I calculated the density, band gap and effective electron mass for 9 crystals that contain selenium with PBEsol, using VASP 6.6.1, and list the results below.

```
crystal       structure  density (g/cm³)  band gap (eV)  electron mass (mₑ)
Mg3Zn5CdSe9        P31m             4.66          1.319                0.11
SnSe2              Fdd2             5.06          0.990                0.16
Mg3CdSe4          P-43m             3.91          1.931                0.16
MgCdSeS      I2_12_12_1             4.06          1.712                0.17
Mg6TeSe3S2           Pm             3.07          1.702                0.20
K2Sn2Se5           C2/c             4.40          0.890                0.22
Mg5TeSeS3          Imm2             2.80          1.699                0.23
K8Te3Se           Pm-3m             2.53          2.050                0.30
ZrSeO             P-4m2             4.89          0.815                0.47
```

As a rule, a higher density goes with a smaller band gap here, with some exceptions. Mg3CdSe4 and Mg5TeSeS3 go against this: Mg3CdSe4 has the higher density of the two (3.91 g/cm³ against 2.80 g/cm³), yet its band gap is larger (1.931 eV against 1.699 eV). The band gap ranges from 0.815 eV for ZrSeO to 2.050 eV for K8Te3Se.